For 9 crystals that contain germanium we calculated the Grüneisen parameter and static permittivity with PBEsol, using VASP 6.6.1, and the results are collected in the table below.

| crystal | Grüneisen parameter at 300 K | static relative permittivity |
|---|---|---|
| GeO2 (I-42d) | 0.152 | 5.24 |
| GeSiC2 (P-4m2) | 0.769 | 10.77 |
| GeC (zinc blende) | 0.841 | 11.00 |
| SiGeO4 (I4_1md) | 1.257 | 12.70 |
| CdGeO3 (R-3) | 1.346 | 13.32 |
| ZnGeO3 (R-3) | 1.467 | 14.91 |
| Ba3Al3SiGe2H3 (R3) | 1.170 | 20.22 |
| BaSr2Al3Ge3H3 (R3) | 1.187 | 20.32 |
| ZrPtGe (half-Heusler) | 1.614 | 20.74 |

On the whole, crystals with a higher static permittivity also tend to have a larger Grüneisen parameter, although the trend is not without exceptions. Ba3Al3SiGe2H3 and SiGeO4 go against this tendency: with a static permittivity of 20.22, Ba3Al3SiGe2H3 exceeds SiGeO4 (12.70) in this respect, yet its Grüneisen parameter, 1.170, is smaller than that of SiGeO4, 1.257. BaSr2Al3Ge3H3 and CdGeO3 also go against the tendency: BaSr2Al3Ge3H3 has the higher static permittivity (20.32 against 13.32), yet its Grüneisen parameter is smaller than that of CdGeO3 (1.187 against 1.346).